## Computed longitudinal speed of sound, estimated Vickers hardness and minimum direct gap for a set of crystals of two elements

For each of 6 crystals of two elements, the table gives the longitudinal speed of sound, estimated Vickers hardness and minimum direct gap as calculated with optB86b-vdW in VASP.

```json
[
  {"crystal": "AlSb", "longitudinal speed of sound (km/s)": 4.65, "estimated Vickers hardness (GPa)": 4, "minimum direct gap (eV)": 1.37},
  {"crystal": "AlAs", "longitudinal speed of sound (km/s)": 5.78, "estimated Vickers hardness (GPa)": 6, "minimum direct gap (eV)": 1.86},
  {"crystal": "AlP", "longitudinal speed of sound (km/s)": 7.97, "estimated Vickers hardness (GPa)": 7, "minimum direct gap (eV)": 3.20},
  {"crystal": "GaN", "longitudinal speed of sound (km/s)": 7.29, "estimated Vickers hardness (GPa)": 16, "minimum direct gap (eV)": 1.67},
  {"crystal": "AlN", "longitudinal speed of sound (km/s)": 10.59, "estimated Vickers hardness (GPa)": 18, "minimum direct gap (eV)": 4.14},
  {"crystal": "SiC", "longitudinal speed of sound (km/s)": 12.05, "estimated Vickers hardness (GPa)": 28, "minimum direct gap (eV)": 4.57}
]
```

The longitudinal speed of sound is highest for SiC and lowest for AlSb, at 12.05 km/s and 4.65 km/s respectively. Crystals with a higher estimated Vickers hardness tend to have a higher longitudinal speed of sound. Counter to this, GaN combines a higher estimated Vickers hardness than AlP (16 GPa against 7 GPa) with a lower longitudinal speed of sound (7.29 km/s against 7.97 km/s). Down the group, the longitudinal speed of sound decreases at each step: AlN 10.59 km/s, AlP 7.97 km/s, AlAs 5.78 km/s, AlSb 4.65 km/s.